**Band gap and effective electron mass calculated for crystals of two elements**

The table summarizes the band gap and effective electron mass computed for 9 crystals of two elements, using the r2SCAN method as implemented in GPAW. Prior to these calculations, all structures were relaxed with PBE. The mean atomic mass is not a calculated result but follows directly from the chemical formula.

```
crystal               mean atomic mass (u)  band gap (eV)  electron mass (mₑ)
CdTe (wurtzite)                        120           1.10                0.09
Rb2Se (antifluorite)                    83           2.16                0.33
ZnSe (P6_3mc)                           72           1.74                0.12
HfO2 (I4_1/amd)                         70           4.98                0.63
Rb2S (antifluorite)                     68           2.31                0.36
SnO2 (I4_1/amd)                         50           1.94                0.23
Si7Ge3 (Cm)                             41           0.63                0.26
ZrO2 (I4_1/amd)                         41           4.45                0.66
TiO2 (I4_1/amd)                         27           2.53                0.65
```

Among the crystals listed, ZrO2 exhibits the largest effective electron mass, at 0.66 mₑ, while CdTe exhibits the smallest, at 0.09 mₑ. A larger effective electron mass is generally accompanied by a larger band gap, although the trend is not strict. This tendency is not followed by Si7Ge3 and ZnSe. Although the effective electron mass of Si7Ge3 is larger (0.26 mₑ against 0.12 mₑ), its band gap of 0.63 eV is smaller than the 1.74 eV of ZnSe.